Crystals that contain selenium compared by density and mean nearest-neighbour distance

MACE 0.3.16 calculations at the MACE-MPA-0 level gave the density and mean nearest-neighbour distance of the 17 crystals that contain selenium listed here. Unlike the other columns, the mean atomic mass follows directly from the formula.

```
crystal,structure,mean atomic mass (u),density (g/cm³),mean nearest-neighbour distance (Å)
Mg3SeS2,Cm,36.0,2.436,2.4910
MgMn5Se3S3,P3m1,52.7,3.523,2.4988
Mg5MnTe4Se2,Cm,70.4,3.685,2.6601
Y2Se2S,P-6m2,73.6,4.022,2.7904
MgZn3Se2S2,Cmm2,55.3,4.043,2.4213
BeSe,wurtzite,44.0,4.080,2.2649
Mg3Cd3Se5S,P31m,69.8,4.123,2.5920
CdCuSeSO8,Cm,34.6,4.261,1.6674
Zn3SeS2,I-4m2,56.5,4.401,2.3881
MgCd3Se2S2,Cmm2,72.9,4.416,2.5572
Y2MnSe4,spinel,78.4,4.599,2.6711
Cd2SeSO8,Pm,38.7,4.726,1.6971
Cd2SeS,R3m,84.0,4.943,2.6091
Zn3PbTe2Se2,Pm,102.1,5.649,2.6299
TaInSe4,Cmmm,101.9,6.401,2.5905
Sn8Pb2Te8SeS,Cmmm,124.8,6.487,3.1149
In3Au5Se4,C2/m,137.1,8.172,2.6134
```

The mean nearest-neighbour distance tends to be larger where the mean atomic mass is higher. TaInSe4 runs against this: its mean atomic mass is higher than that of Mg5MnTe4Se2 (101.9 u against 70.4 u), but its mean nearest-neighbour distance is smaller (2.5905 Å against 2.6601 Å). The tendency also fails for In3Au5Se4 and Y2Se2S. Although the mean atomic mass of In3Au5Se4 is higher (137.1 u against 73.6 u), its mean nearest-neighbour distance is smaller (2.6134 Å against 2.7904 Å for Y2Se2S). The largest mean nearest-neighbour distance belongs to Sn8Pb2Te8SeS, the smallest to CdCuSeSO8.